## Crystals of space group C2/m: density and mean nearest-neighbour distance

The density and mean nearest-neighbour distance in this table were calculated for 9 crystals of space group C2/m with SevenNet-l3i5. The calculations were run in SevenNet 0.13.0. Unlike the other columns, the mean atomic mass comes from the formula alone and not from the calculations. Some of the crystals here exist only on paper, and calculations of this kind cannot show whether all of them can be made.

```
crystal     mean atomic mass (u)  density (g/cm³)  mean nearest-neighbour distance (Å)
YCN                         38.3            4.540                                 1.70
V2H                         34.3            5.899                                 1.81
MnAl2FeF10                  25.3            3.368                                 1.84
MnGa2FeF10                  31.4            3.856                                 1.92
Li2ZnGeO4                   27.0            4.791                                 1.99
Cr2Mo2C3                    47.4            7.210                                 2.00
Zr3HfC4                     62.5            7.964                                 2.34
CrAsP                       52.6            6.189                                 2.35
VMo2S4                      53.0            5.409                                 2.41
```

VMo2S4 shows the largest mean nearest-neighbour distance in the table (2.41 Å), while the smallest belongs to YCN (1.70 Å). As a rule, though with some exceptions, the crystals with the larger mean nearest-neighbour distances also have the higher mean atomic masses. For Li2ZnGeO4 (mean nearest-neighbour distance 1.99 Å, mean atomic mass 27.0 u) and YCN (mean nearest-neighbour distance 1.70 Å, mean atomic mass 38.3 u), the tendency fails: the larger mean nearest-neighbour distance belongs to Li2ZnGeO4, yet its mean atomic mass is lower.